## The outward shift of the neighbours, maximum shift of a host atom and density of states near the Fermi level of point defects in crystals that contain aluminium

Below are 16 point defects in crystals that contain aluminium with their outward shift of the neighbours, maximum shift of a host atom and density of states near the Fermi level. Every value comes from a PBEsol calculation in the unnamed code.

| crystal | crystal structure | defect | mean outward shift of neighbours (Å) | max. shift of a host atom (Å) | DOS within 0.4 eV of the Fermi level (states/eV per atom) |
|---|---|---|---|---|---|
| LiAlNi4Se8 | F-43m | Ni vacancy, cell of 27 atoms | 0.006 | 0.654 | 0.6 |
| Ti2Al3Co | Pmm2 | Al vacancy (site 2 of 6), cell of 47 atoms | −0.068 | 0.466 | 0.8 |
| AlGaBi2 | P3m1 | Bi-on-Ga antisite, cell of 36 atoms | 0.307 | 0.318 | 0.1 |
| Al3InSbAs2P | Amm2 | Sb-on-P antisite, cell of 32 atoms | 0.191 | 0.224 | 0.4 |
| Al3In | I4/mmm | Al vacancy (site 1 of 2), cell of 35 atoms | −0.028 | 0.223 | 0.4 |
| Al3Ni | Cmmm | Al vacancy (next to 10 Al and 2 Ni), cell of 31 atoms | −0.049 | 0.197 | 0.4 |
| ThAl2Au2 | P4/nmm | Au-on-Th antisite, cell of 30 atoms | 0.014 | 0.126 | 0.4 |
| Al4CoCu2Ir | Cmm2 | Al vacancy (site 3 of 3), cell of 31 atoms | −0.030 | 0.097 | 0.3 |
| MnAlFeAu | F-43m | Mn vacancy, cell of 31 atoms | −0.067 | 0.094 | 0.7 |
| TaAlCu2 | P4/mmm | Al-on-Cu antisite, cell of 32 atoms | 0.020 | 0.088 | 0.5 |
| Al6CoNiCu2 | P3m1 | Al vacancy (next to 3 Cu and 3 Ni), cell of 29 atoms | −0.070 | 0.078 | 0.3 |
| Al3Cu | C2/m | Cu vacancy, cell of 47 atoms | −0.007 | 0.056 | 0.3 |
| Al6Cu5Rh | Pmmm | Rh-on-Cu antisite (next to 8 Al, 5 Cu and 1 Rh), cell of 24 atoms | 0.004 | 0.038 | 0.3 |
| Zr2Al3Au | R-3m | Al-on-Au antisite, cell of 48 atoms | 0.027 | 0.029 | 0.7 |
| Al4Co2CuRu | I4/mmm | Cu-on-Ru antisite, cell of 32 atoms | 0.007 | 0.022 | 0.4 |
| Ti3Al8W | Amm2 | W-on-Ti antisite (site 1 of 3), cell of 36 atoms | −0.011 | 0.022 | 0.5 |

For the maximum shift of a host atom, the mean is 0.063 Å over the 6 crystals that contain copper and 0.235 Å over all others. In this table, the maximum shift of a host atom and the density of states near the Fermi level show no clear relation.